**Point defects in crystals that contain scandium: calculated defect formation energy and maximum gap near the Fermi level**

For 10 point defects in crystals that contain scandium, the table reports the defect formation energy and maximum gap near the Fermi level. All entries come from PBE calculations that we run in Quantum ESPRESSO 7.5.

| crystal | crystal structure | defect | defect formation energy (eV) | max. gap near the Fermi level (eV) |
|---|---|---|---|---|
| Sc3AlN4 | C2/m | Sc vacancy (site 2 of 2), cell of 31 atoms | 8.7 | 0.87 |
| YSc3In2N6 | Pmm2 | Sc vacancy (site 1 of 3), cell of 23 atoms | 8.6 | 1.65 |
| Sc3AlGa2N6 | C2/m | Sc vacancy (site 2 of 2), cell of 35 atoms | 8.2 | 1.60 |
| Sc3In2N5 | R-3m | In vacancy, cell of 29 atoms | 4.5 | 1.63 |
| ScGaN2 | R-3m | Ga-on-Sc antisite, +1% biaxial strain in the (0001) plane, cell of 28 atoms | 3.9 | 1.77 |
| ScAlGaN3 | P3m1 | Ga-on-Al antisite, cell of 24 atoms | 2.3 | 1.35 |
| ScGaInN3 | P3m1 | In-on-Ga antisite, cell of 24 atoms | 0.7 | 0.92 |
| Y9Sc2InN12 | C2/m | Sc-on-Y antisite (site 2 of 4), cell of 24 atoms | -0.1 | 0.50 |
| Sc2InN3 | P-3m1 | Sc-on-In antisite, cell of 36 atoms | -4.3 | 0.61 |
| ScInO3 | P6_3/mmc | Sc-on-In antisite, cell of 30 atoms | -4.6 | 2.39 |

Of all entries, the Sc-on-In antisite in ScInO3 shows the largest maximum gap near the Fermi level, at 2.39 eV, while the Sc-on-Y antisite in Y9Sc2InN12 shows the smallest maximum gap near the Fermi level, at 0.50 eV. The defect formation energy and the maximum gap near the Fermi level show no clear relation in this table. With almost equal defect formation energy, 8.7 eV for the Sc vacancy in Sc3AlN4 and 8.6 eV for the Sc vacancy in YSc3In2N6, the two crystals still differ clearly in maximum gap near the Fermi level: 0.87 eV against 1.65 eV. We consider only neutral defects, and their energies use the pure elements as reference for added or removed atoms.